For 7 crystals of space group Pm that contain nitrogen, the volume per atom and formation energy were calculated with PET-MAD-S 1.6, using UPET. The results are gathered in the table below.

```
crystal    volume per atom (Å³)  formation energy (eV/atom)
Si5PbN8                  11.412                      -0.769
ZrSi4GeN8                11.788                      -1.073
GeSn2N4                  15.098                       0.118
ScIn2BN4                 12.735                      -0.481
ScInN2                   11.925                      -1.073
ScGa2BN4                 10.451                      -0.887
ScAl2BN4                  9.980                      -1.371
```

Crystals with a larger volume per atom tend to have a higher formation energy as well. We should not read too much into this tendency. For ScInN2 the volume per atom is 11.925 Å³ and for Si5PbN8 it is 11.412 Å³, so ScInN2 has the larger volume per atom. Its formation energy, however, is lower, at -1.073 eV/atom against -0.769 eV/atom.